The values in the table were obtained from LAK calculations in VASP 6.6.1 and cover the density and band gap of 8 crystals that contain boron.

| crystal | structure | density (g/cm³) | band gap (eV) |
|---|---|---|---|
| Al2BP3 | I-4m2 | 2.47 | 1.595 |
| BSi2N | Pmm2 | 3.07 | 0.000 |
| Al2BAs3 | I-4m2 | 3.95 | 1.411 |
| Zr2AlB6 | R-3m | 5.10 | 0.000 |
| InBSb2 | R3m | 5.51 | 0.000 |
| TiNbB4 | P6/mmm | 5.60 | 0.000 |
| NiB | NiAs type | 6.65 | 0.000 |
| HfTiB4 | P6/mmm | 7.98 | 0.000 |

HfTiB4 gave the highest density of all the crystals listed (7.98 g/cm³), and Al2BP3 gave the lowest density (2.47 g/cm³). Crystals with a larger band gap mostly had a lower density. Comparing Al2BAs3 with BSi2N went against the tendency: the band gap of Al2BAs3 was larger (1.411 eV against 0.000 eV), yet its density was higher (3.95 g/cm³ against 3.07 g/cm³). Among the crystals in the table, 3 contain aluminium. Their mean density came to 3.84 g/cm³, while the remaining crystals averaged 5.76 g/cm³.